## Volume per atom and density of crystals that contain germanium

Calculations with PBE in the unnamed plane-wave code gave volume per atom and density for 9 crystals that contain germanium. The results are listed below. The column for mean atomic mass is not a result of the calculations. It is taken from the formula.

```
crystal	structure	volume per atom (Å³)	density (g/cm³)	mean atomic mass (u)
Al2Ge3B3N	P4/mmm	13.4	4.366	35
GeS	Pnma	22.0	3.947	52
Ge2SnN2	P-6m2	22.0	4.414	58
SiGe3	P6/mmm	18.3	5.589	61
RbGe5	P6/mmm	25.3	4.900	75
Ge3Te2S	R-3m	24.7	5.655	84
GeSnTe2	P4/mmm	30.2	6.145	112
W2Ge	cubic Laves	17.7	13.807	147
GeBi2	rutile	33.3	8.147	164
```

- W2Ge has the highest density in the table, 13.807 g/cm³. The lowest density belongs to GeS, with 3.947 g/cm³.
- Where the density is higher, the mean atomic mass is mostly higher too.
- Al2Ge3B3N and GeS break the trend. The density is higher for Al2Ge3B3N (4.366 g/cm³) than for GeS (3.947 g/cm³). The mean atomic mass is lower for Al2Ge3B3N (35 u) than for GeS (52 u).
- Density is mean atomic mass divided by volume per atom. For GeS the mean atomic mass is higher than for Al2Ge3B3N. But the volume per atom is 22.0 Å³ against 13.4 Å³. The larger volume makes GeS the less dense crystal.